Each of the 14 point defects in crystals that contain lanthanum in the table has its distance to the site's neighbours, change in volume per atom and maximum gap near the Fermi level listed, as calculated with r2SCAN+D3(BJ)-ATM in the unnamed code.

| crystal | crystal structure | defect | mean distance to neighbours (Å) | change in volume (%) | max. gap near the Fermi level (eV) |
|---|---|---|---|---|---|
| La3SbO3 | C2/m | 16.7% Ge | 3.78 | -0.3 | 0.645 |
| LaClO | P4/nmm | I-doped, cell of 48 atoms | 3.58 | 1.8 | 4.381 |
| La2O3 | P-3m1 | Br-doped, cell of 45 atoms | 2.83 | 3.8 | 3.832 |
| LaTaO4 | Cmc2_1 | 12.5% Se | 2.71 | 12.7 | 2.281 |
| LaBiTe2O | P4/nmm | Se-doped, cell of 30 atoms | 2.65 | -1.1 | 0.723 |
| Ba2LaTaO6 | R-3 | P-doped, cell of 30 atoms | 2.57 | 3.8 | 0.989 |
| LaY3O6 | P3m1 | Lu-doped, cell of 40 atoms | 2.18 | -0.4 | 4.528 |
| LaGaO3 | R-3c | Cd-doped, cell of 30 atoms | 2.15 | 3.7 | 3.922 |
| Ba2LaRuO6 | P-1 | F-doped, cell of 40 atoms | 2.13 | 0.4 | 0.830 |
| LaAlO3 | R-3c | W-doped, cell of 40 atoms | 2.05 | 3.1 | 2.968 |
| Ba2LaSbO6 | R-3 | N-doped, cell of 40 atoms | 2.04 | 0.5 | 2.797 |
| La2MgGeO6 | R-3 | Al-doped, cell of 40 atoms | 1.90 | -0.2 | 4.823 |
| LaVO4 | P2_1/c | Ti-doped, cell of 24 atoms | 1.83 | 1.2 | 2.891 |
| LaCO | C2/m | P-doped, cell of 24 atoms | 1.62 | 2.5 | 1.552 |

No crystal here exceeds the change in volume per atom of LaTaO4 with 12.5% Se, which is 12.7 %, and none falls below that of Se-doped LaBiTe2O, which is -1.1 %. Sorting the crystals by change in volume per atom leaves the maximum gaps near the Fermi level without a clear trend.